This table covers 9 crystals of three elements. Its columns give the Young's modulus and transverse speed of sound. The numbers come from SevenNet-l3i5 calculations run in SevenNet.

| crystal | structure | Young's modulus (GPa) | transverse speed of sound (km/s) |
|---|---|---|---|
| Pt3Te4Se2 | Cm | 28.54 | 1.1 |
| MgZnSe2 | P6_3mc | 45.60 | 2.0 |
| CdSnN2 | P3m1 | 95.10 | 2.3 |
| AlB2Sb3 | Imm2 | 87.69 | 2.6 |
| CoNi3O6 | R3 | 137.42 | 2.9 |
| ScTaO4 | Pc | 166.95 | 3.0 |
| CoNiCu | Imm2 | 226.92 | 3.1 |
| HfTi2N3 | P-3m1 | 337.76 | 3.9 |
| Sc2ZnO4 | spinel | 175.37 | 4.0 |

Let us start with the Young's modulus. HfTi2N3 has the highest Young's modulus in the table, at 337.76 GPa. Pt3Te4Se2 has the lowest, at 28.54 GPa. A pattern appears when we sort by transverse speed of sound. As the transverse speed of sound becomes higher, the Young's modulus mostly becomes higher. Some crystals may break the pattern. Take AlB2Sb3 and CdSnN2 as a counterexample. Their transverse speed of sound values are 2.6 km/s and 2.3 km/s. Their Young's modulus values are 87.69 GPa and 95.10 GPa. So AlB2Sb3 has the higher transverse speed of sound, but its Young's modulus is lower.